## Calculated values of lattice parameter c and bulk modulus for a set of crystals of space group R3m that contain chlorine

For this table we calculated the lattice parameter c and bulk modulus of 8 crystals of space group R3m that contain chlorine, using PBE+D3(BJ) as implemented in VASP.

```
crystal     c (Å)  bulk modulus (GPa)
Hf2BrN2Cl  28.380                  56
Zr2BrN2Cl  28.360                  53
Zn2NCl     19.346                  49
NbSbN2Cl2  28.588                  45
Mg2PCl     18.995                  35
CdHgPCl    20.994                  30
Mg2AsCl    18.630                  30
NiICl      18.016                  27
```

Of all entries, NiICl has the lowest bulk modulus and Hf2BrN2Cl the highest, at 27 GPa and 56 GPa respectively. On the whole, bulk modulus and lattice parameter c rise together here: a higher bulk modulus usually comes with a larger lattice parameter c. An example that goes the other way: the bulk modulus of Zr2BrN2Cl (53 GPa) is higher than that of NbSbN2Cl2 (45 GPa), and still Zr2BrN2Cl has a smaller lattice parameter c, 28.360 Å compared with 28.588 Å. The 4 crystals that contain nitrogen have a mean bulk modulus of 51 GPa. The others average 30 GPa.